### Calculated effective hole mass and band gap for crystals of four elements

For 9 crystals of four elements, effective hole mass and band gap were calculated with PBE in CP2K, and the table gives the results. Before these calculations, all structures had been relaxed with r2SCAN.

| crystal | hole mass (mₑ) | band gap (eV) |
|---|---|---|
| La2TaAlO7 (Cmmm) | 1.333 | 0.7 |
| AlGaIn6S8 (Amm2) | 0.560 | 0.7 |
| RbTiCuN2 (P-4m2) | 1.455 | 0.8 |
| YSc2Al3N6 (Cm) | 0.815 | 1.0 |
| ZnCd2WN4 (Pc) | 1.319 | 1.5 |
| K6NbSbSe8 (R3) | 1.343 | 1.5 |
| Zr2SiGeO8 (Imm2) | 1.787 | 2.4 |
| TaNbAl2O8 (Pnc2) | 1.464 | 3.0 |
| ScHf2TaO8 (I-4) | 1.700 | 3.8 |

Broadly, band gap rises with effective hole mass. The tendency fails for RbTiCuN2 and ZnCd2WN4: effective hole mass 1.455 mₑ against 1.319 mₑ, band gap 0.8 eV against 1.5 eV. The crystal with the larger effective hole mass, RbTiCuN2, has the smaller band gap. Some of these crystals exist only on paper, and calculations like these do not tell whether all of them can be made.